### A table of density, maximum atomic spin moment and mean nearest-neighbour distance for crystals of four elements

This table gives calculated density, maximum atomic spin moment and mean nearest-neighbour distance for 11 crystals of four elements. The calculations used PBEsol and were run in Quantum ESPRESSO.

| crystal | structure | density (g/cm³) | max. spin moment of an atom (μB) | mean nearest-neighbour distance (Å) |
|---|---|---|---|---|
| K5NaMnCl8 | Immm | 2.09 | 4.4 | 2.78 |
| LaZnCo3Ni | P-6m2 | 8.54 | 1.3 | 2.52 |
| Ba2CoMoO6 | Fm-3m | 6.82 | 2.6 | 2.13 |
| Hf3Ti3Cr2N8 | Immm | 9.24 | 2.1 | 2.09 |
| MgCoPb2O4 | P4/mmm | 8.19 | 0.6 | 2.06 |
| Ca2NbFeO6 | P4/mmm | 4.65 | 2.2 | 2.04 |
| Li3Fe3PdO8 | R-3m | 4.79 | 3.8 | 2.04 |
| HfTi2WO8 | Imm2 | 7.29 | 0.4 | 1.97 |
| CaLiCrF6 | P-31c | 3.24 | 2.4 | 1.96 |
| TiAlGa2O6 | R3 | 5.32 | 0.6 | 1.92 |
| AlGaFe4O8 | F-43m | 5.21 | 3.6 | 1.89 |

On the whole, the density drops as the maximum atomic spin moment rises, though not in every case. Hf3Ti3Cr2N8 and HfTi2WO8 run the other way. The maximum atomic spin moment of Hf3Ti3Cr2N8, at 2.1 μB, is larger than the 0.4 μB of HfTi2WO8, yet the density of Hf3Ti3Cr2N8 is higher, at 9.24 g/cm³ against 7.29 g/cm³. The range of maximum atomic spin moment runs from 0.4 μB for HfTi2WO8 up to 4.4 μB for K5NaMnCl8. The 3 crystals that contain titanium have a mean maximum atomic spin moment of 1.0 μB, the rest one of 2.6 μB.